Calculated formation energy and density for crystals that contain tin

Below you will find formation energy and density of 8 crystals that contain tin. The numbers come from AM05 calculations run in SIESTA 5.4.2.

| crystal | structure | formation energy (eV/atom) | density (g/cm³) |
|---|---|---|---|
| SiSn | R3m | 0.1671 | 4.45 |
| Au3SnSb2 | Cmmm | 0.0970 | 11.98 |
| InSn | C222 | 0.0382 | 7.17 |
| CuAg2AuPd2Sn2 | Pm | -0.1938 | 11.50 |
| SrSnN2 | P4/nmm | -0.4431 | 5.75 |
| YZnSn | Ima2 | -0.4888 | 6.83 |
| Mg2PtSn | P6_3/mmc | -0.5154 | 7.66 |
| CsTlSnF6 | P3m1 | -2.4912 | 5.11 |

Knowing the density of a crystal here tells you little about its formation energy. Au3SnSb2 comes out on top for density with 11.98 g/cm³, while SiSn sits at the bottom with 4.45 g/cm³.